### Results for crystals that contain chlorine: formation energy and volume per atom

Below are 12 crystals that contain chlorine with their formation energy and volume per atom, each calculated with PBE+SOC using SIESTA.

```json
[
  {"crystal": "CsCl (rock salt)", "formation energy (eV/atom)": -2.25, "volume per atom (Å³)": 44.0},
  {"crystal": "Rb3BrCl2 (P-6m2)", "formation energy (eV/atom)": -2.09, "volume per atom (Å³)": 38.8},
  {"crystal": "K3BrCl2 (P-6m2)", "formation energy (eV/atom)": -2.07, "volume per atom (Å³)": 33.9},
  {"crystal": "K4ICl3 (Pm-3m)", "formation energy (eV/atom)": -2.02, "volume per atom (Å³)": 36.5},
  {"crystal": "K4I3Cl (Pm-3m)", "formation energy (eV/atom)": -1.82, "volume per atom (Å³)": 43.1},
  {"crystal": "NaClF2 (R-3m)", "formation energy (eV/atom)": -1.63, "volume per atom (Å³)": 16.7},
  {"crystal": "Cs2CdHgCl6 (Fm-3m)", "formation energy (eV/atom)": -1.57, "volume per atom (Å³)": 30.7},
  {"crystal": "CaMgAsCl (Pmm2)", "formation energy (eV/atom)": -1.34, "volume per atom (Å³)": 24.7},
  {"crystal": "Tl3BrCl2 (P-6m2)", "formation energy (eV/atom)": -1.05, "volume per atom (Å³)": 35.6},
  {"crystal": "In3BrCl2 (P-6m2)", "formation energy (eV/atom)": -0.91, "volume per atom (Å³)": 34.7},
  {"crystal": "AgCl (rock salt)", "formation energy (eV/atom)": -0.51, "volume per atom (Å³)": 22.4},
  {"crystal": "Ag3BrCl2 (P-6m2)", "formation energy (eV/atom)": -0.49, "volume per atom (Å³)": 23.5}
]
```

In most pairs of crystals, the one with the larger volume per atom has the lower formation energy. Against the trend, the formation energy of In3BrCl2 is higher than that of NaClF2, −0.91 eV/atom against −1.63 eV/atom, although its volume per atom is larger, 34.7 Å³ against 16.7 Å³.

The mean volume per atom is 37.8 Å³ for the 3 crystals that contain potassium and 30.1 Å³ for all other entries. The table places CsCl at the top in volume per atom with 44.0 Å³ and NaClF2 at the bottom with 16.7 Å³.